The table below lists the distance to the site's neighbours and density of states near the Fermi level of 7 point defects in crystals that contain niobium. All values were calculated with PBEsol in VASP 6.6.1.

| crystal | crystal structure | defect | mean distance to neighbours (Å) | DOS within 0.4 eV of the Fermi level (states/eV per atom) |
|---|---|---|---|---|
| Nb3Ga | Pm-3n | 25% Cd | 2.9472 | 1.20 |
| NbRh | P4/mmm | Mo-doped, cell of 32 atoms | 2.7404 | 0.82 |
| TaNbCN | P3m1 | S-doped, cell of 36 atoms | 2.3499 | 0.45 |
| Nb4CN3 | Cmmm | 16.7% B | 2.2279 | 0.41 |
| Nb2AsC | P6_3/mmc | N-doped, cell of 32 atoms | 2.2034 | 0.37 |
| Hf2Nb2PC2N | I4/mmm | B-doped, cell of 32 atoms | 2.2375 | 0.36 |
| TaNb2CN2 | P3m1 | Mo-doped, cell of 24 atoms | 2.1872 | 0.31 |

The highest density of states near the Fermi level belongs to Nb3Ga with 25% Cd (1.20 states/eV per atom), and the lowest to Mo-doped TaNb2CN2 (0.31 states/eV per atom). As a general tendency, the distance to the site's neighbours is larger where the density of states near the Fermi level is higher. Here is one case that does not fit: the density of states near the Fermi level is 0.41 states/eV per atom for Nb4CN3 with 16.7% B and 0.36 states/eV per atom for B-doped Hf2Nb2PC2N, while the distance to the site's neighbours is 2.2279 Å for Nb4CN3 with 16.7% B and 2.2375 Å for B-doped Hf2Nb2PC2N, so Nb4CN3 with 16.7% B has the smaller distance to the site's neighbours of the two. The crystals that contain nitrogen, 4 in all, have a mean density of states near the Fermi level of 0.38 states/eV per atom, while the other crystals have a mean of 0.80 states/eV per atom.